# Crystals of space group Fm-3m: calculated maximum atomic spin moment and mean nearest-neighbour distance

All entries in the table below, the maximum atomic spin moment and mean nearest-neighbour distance of 15 crystals of space group Fm-3m, are results of calculations with PBEsol performed in GPAW.

| crystal | max. spin moment of an atom (μB) | mean nearest-neighbour distance (Å) |
|---|---|---|
| CeTl3F6 | 0.630 | 2.50 |
| NaCeTi2O6 | 0.825 | 2.08 |
| GaRu3 | 0.911 | 2.61 |
| Rb2VF6 | 0.943 | 2.11 |
| SrCaRu2O6 | 1.119 | 2.10 |
| FeW3 | 1.840 | 2.67 |
| K3MoBr6 | 2.293 | 2.89 |
| K2CoAgF6 | 2.529 | 2.17 |
| SrCaMn2O6 | 2.556 | 2.04 |
| BaMnF6 | 2.686 | 1.91 |
| Rb2CrTlF6 | 2.704 | 2.23 |
| Cs2MnTlH6 | 3.158 | 2.09 |
| MnFePt6 | 3.592 | 2.74 |
| LaAl2FeO6 | 3.717 | 2.01 |
| Ba2NbFeO6 | 3.899 | 2.17 |

The mean nearest-neighbour distance does not follow the maximum atomic spin moment in any recognisable way across this set. A useful split is between the 4 crystals that contain iron and the others. The mean maximum atomic spin moment is 3.262 μB for the former and 1.850 μB for the latter. Of the crystals in the table, Ba2NbFeO6 has the largest maximum atomic spin moment, at 3.899 μB, and CeTl3F6 the smallest, at 0.630 μB.